### Crystals of space group P2_1 and their Debye temperature, longitudinal speed of sound and shear modulus

The calculations cover 10 crystals of space group P2_1. They were run with MACE-MPA-0 in MACE. The table collects the resulting Debye temperature, longitudinal speed of sound and shear modulus.

```
crystal,elastic Debye temperature (K),longitudinal speed of sound (km/s),shear modulus (GPa)
IrRuSi2,454.0,6.2,114.2
ScTaO4,536.8,6.8,93.4
LuTaO4,443.9,5.6,91.0
SiAsPO7,695.8,8.0,82.6
ZrNbO4,508.3,6.6,70.6
YNbO4,488.0,6.3,63.2
FePdAs2Se2,358.9,5.0,58.9
Hf2TeSO2,262.7,4.2,36.5
Ba2SiGeO6,308.5,4.4,26.2
HfSi2GeO8,292.2,3.8,18.1
```

- SiAsPO7 has the highest Debye temperature here, 695.8 K. Hf2TeSO2 has the lowest, 262.7 K.
- A higher longitudinal speed of sound usually means a higher Debye temperature in this table. The link is a tendency, not an exact one.
- An exception appears with Hf2TeSO2 and HfSi2GeO8. Of the two, Hf2TeSO2 has the higher longitudinal speed of sound: 4.2 km/s versus 3.8 km/s. Its Debye temperature, however, is lower: 262.7 K versus 292.2 K.